We take 13 oxygen vacancies and compare their maximum shift of a host atom, gap between filled and empty levels, outward shift of the neighbours and defect formation energy, calculated with PBEsol using VASP.

| crystal | crystal structure | defect | max. shift of a host atom (Å) | gap between filled and empty levels (eV) | mean outward shift of neighbours (Å) | defect formation energy (eV) |
|---|---|---|---|---|---|---|
| BaSnO3 | P4/mmm | O vacancy (site 2 of 2), −3% biaxial strain in the (001) plane, cell of 29 atoms | 0.632 | 1.55 | −0.303 | 4.336 |
| NbO2 | I4_1/a | O vacancy (site 1 of 2), cell of 23 atoms | 0.248 | 0.00 | −0.048 | 1.921 |
| SnSiO4 | Cmmm | O vacancy (next to 2 Si), +1.5% biaxial strain in the (001) plane, cell of 23 atoms | 0.850 | 2.20 | 0.158 | 3.650 |
| TiO2 | P6_222 | O vacancy, cell of 26 atoms | 0.342 | 0.66 | −0.162 | 6.097 |
| KPd2O3 | R-3m | O vacancy, cell of 23 atoms | 0.156 | 0.04 | −0.081 | 2.322 |
| Zn2SiO4 | I-42d | O vacancy, cell of 27 atoms | 0.342 | 2.79 | −0.118 | 5.002 |
| Ga3InO6 | Cm | O vacancy (site 6 of 6), cell of 29 atoms | 0.346 | 1.86 | −0.105 | 4.433 |
| Cd2MoSiO7 | Cm | O vacancy (site 5 of 5), cell of 32 atoms | 0.374 | 1.09 | −0.059 | 4.176 |
| Rb2WO4 | C2/m | O vacancy (site 1 of 3), cell of 27 atoms | 0.347 | 2.44 | 0.283 | 4.938 |
| CdO | wurtzite | O vacancy, cell of 35 atoms | 0.314 | 0.94 | −0.243 | 0.384 |
| In2O3 | R-3c | O vacancy, cell of 29 atoms | 0.234 | 0.09 | −0.072 | 3.839 |
| ScGa2InO6 | P3m1 | O vacancy (next to 1 Ga and 3 In), cell of 29 atoms | 0.226 | 0.45 | −0.031 | 4.365 |
| TaNbO5 | Pm | O vacancy (site 4 of 5), cell of 27 atoms | 0.200 | 0.00 | 0.021 | 5.837 |

The O vacancy in TiO2 and the O vacancy in Rb2WO4 have nearly the same maximum shift of a host atom, 0.342 Å and 0.347 Å, but clearly different gaps between filled and empty levels, 0.66 eV and 2.44 eV. A larger maximum shift of a host atom usually comes with a larger gap between filled and empty levels here, with some exceptions.

The trend fails for the O vacancy in BaSnO3 and the O vacancy in Zn2SiO4. The O vacancy in BaSnO3 leads in maximum shift of a host atom, 0.632 Å to 0.342 Å, and yet its gap between filled and empty levels of 1.55 eV is smaller than the 2.79 eV of the O vacancy in Zn2SiO4. The 3 crystals that contain silicon have a mean gap between filled and empty levels of 2.03 eV. For the others it is 0.80 eV.

All defects here are neutral. Their energies are for atoms exchanged with the pure elements.